**Calculated Fermi velocity and density of states near the Fermi level of crystals of space group R-3m**

FLEUR MaX-R8.1 was used with PBE to calculate the Fermi velocity and density of states near the Fermi level of the 19 crystals of space group R-3m tabulated below. The calculations use structures previously relaxed with a different method, PBEsol. The mean atomic mass is not a calculated result. It follows directly from the chemical formula.

| crystal | mean atomic mass (u) | mean Fermi velocity (×10⁵ m/s) | DOS within 0.2 eV of the Fermi level (states/eV per atom) |
|---|---|---|---|
| InPb | 161.0 | 12.013 | 0.450 |
| Mg | 24.3 | 10.237 | 0.394 |
| Al3Cu | 36.1 | 9.195 | 0.412 |
| InAlSb2 | 96.3 | 7.938 | 0.568 |
| Li | 6.9 | 7.735 | 0.491 |
| TaWC2 | 97.2 | 7.544 | 0.368 |
| In2PN | 68.7 | 6.800 | 0.284 |
| AlNi | 42.8 | 6.399 | 0.393 |
| TiW3 | 149.8 | 4.790 | 0.863 |
| Ru2N | 72.0 | 4.581 | 1.008 |
| TiRh | 75.4 | 4.363 | 0.954 |
| HfNbSi2 | 81.9 | 4.014 | 0.553 |
| TiTa3 | 147.7 | 3.994 | 1.555 |
| GaCo | 64.3 | 3.827 | 0.743 |
| YHf2 | 148.6 | 2.977 | 1.200 |
| ZrCoN2 | 44.5 | 2.787 | 0.600 |
| Sc | 45.0 | 2.086 | 1.857 |
| LaSm | 144.6 | 1.176 | 4.165 |
| KNdTe2 | 109.6 | 0.858 | 1.266 |

Sorting the table by Fermi velocity shows that the density of states near the Fermi level is mostly lower where the Fermi velocity is higher, though not in every case. One counter-example is InPb, whose Fermi velocity of 12.013 ×10⁵ m/s is higher than the 6.800 ×10⁵ m/s of In2PN. Even so, its density of states near the Fermi level is higher, at 0.450 states/eV per atom compared with 0.284 states/eV per atom. Across the set, density of states near the Fermi level ranges from 0.284 states/eV per atom for In2PN to 4.165 states/eV per atom for LaSm.